**Values of ionisation energy and band gap for films with (001) faces**

The table lists the ionisation energy and band gap of 7 films with (001) faces, calculated with optB88-vdW in CP2K. The geometries were taken from a prior relaxation with PBE.

```
crystal       crystal structure                   film  ionisation energy (eV)  band gap (eV)
TiGe2O6(001)                 C2                 17.6 Å                    8.42            3.9
SiGeO4(001)                P2_1                  7.1 Å                    8.28            2.7
Si(001)                 diamond        5.5 Å, H-capped                    5.59            2.3
GeO2(001)                     –  9 Å, O at the surface                    7.28            0.5
TiWO4(001)               P2_1/c                  9.9 Å                    5.28            0.2
PtBiTe(001)               P2_13                  6.8 Å                    4.50            0.2
ScN(001)              rock salt                  9.0 Å                    3.85            0.1
```

A larger band gap mostly goes with a higher ionisation energy in these crystals. The trend does not hold for Si(001) relative to GeO2(001): band gap 2.3 eV against 0.5 eV, ionisation energy 5.59 eV against 7.28 eV. The crystal with the larger band gap thus has the lower ionisation energy. The ionisation energy ranges from 3.85 eV for ScN(001) to 8.42 eV for TiGe2O6(001). Crystals that contain germanium (3 in the table) average 7.99 eV in ionisation energy, against 4.80 eV for the others.